For 17 single layers, the mean nearest-neighbour distance, ionisation energy and electron affinity were calculated with SIESTA at the PBE level. The results are given in the table.

| crystal | mean nearest-neighbour distance (Å) | ionisation energy (eV) | electron affinity (eV) |
|---|---|---|---|
| PbF4 | 2.09 | 10.17 | 8.2 |
| GeO | 2.13 | 5.23 | 3.1 |
| MoS3 | 2.20 | 6.20 | 5.1 |
| PbO | 2.38 | 4.13 | 1.7 |
| Cu2Te4BrCl | 2.50 | 5.10 | 4.3 |
| VSe2 | 2.53 | 5.64 | 5.2 |
| MgMnCl4 | 2.55 | 6.60 | 4.4 |
| MnCdCl4 | 2.58 | 6.51 | 4.2 |
| CaMgCl4 | 2.59 | 8.22 | 2.6 |
| Pb2SO | 2.65 | 3.88 | 2.5 |
| MnBi2Se4 | 2.83 | 5.35 | 4.6 |
| CdGeI6 | 2.86 | 5.94 | 5.7 |
| Sb2Se3 | 2.88 | 5.55 | 4.9 |
| Sb2TeSe2 | 2.93 | 5.56 | 4.8 |
| SnPbBr4 | 3.06 | 6.64 | 4.3 |
| Bi6Te6SeS2 | 3.07 | 5.48 | 4.5 |
| Bi6Te6Se2S | 3.09 | 5.48 | 4.5 |

Within this table, the mean nearest-neighbour distance shows no recognisable trend with the electron affinity. The largest mean nearest-neighbour distance in the table is found for Bi6Te6Se2S (3.09 Å), and the smallest for PbF4 (2.09 Å).